This memo covers 10 crystals that contain magnesium. For each one the table gives the volume per atom, band gap and effective electron mass, calculated with PBEsol in VASP.

```
crystal              structure  volume per atom (Å³)  band gap (eV)  electron mass (mₑ)
Mg3CdSe4                    Cm                 26.66          1.891                0.16
MgCdHgS3                  P3m1                 24.25          0.694                0.10
MgCd3S4                  P-4m2                 24.21          1.454                0.16
Mg4Ta2Se9                P-3c1                 22.77          0.437                0.26
Mg2Sc2GaInC4             I-42m                 15.14          0.365                0.23
MgZnSn2O4                   Pm                 14.45          1.415                0.43
KMgF3         cubic perovskite                 12.65          7.130                0.51
Mg2CdN2                  P-3m1                 12.60          0.451                0.10
MgZnMo2O8                   P2                 10.85          2.372                1.41
LiMgF3                    Cmcm                  9.76          7.195                0.61
```

- In general, a larger effective electron mass goes with a smaller volume per atom in this set, with some exceptions.
- An example against the trend: Mg4Ta2Se9 has a larger effective electron mass than Mg2CdN2, 0.26 mₑ compared with 0.10 mₑ, and still a larger volume per atom, 22.77 Å³ compared with 12.60 Å³.
- The 4 crystals that contain cadmium have a mean volume per atom of 21.93 Å³. For the others the mean is 14.27 Å³.
- No crystal in the table exceeds Mg3CdSe4 in volume per atom (26.66 Å³), and none falls below LiMgF3 (9.76 Å³).

As usual with PBEsol, these band gaps are probably smaller than measured ones.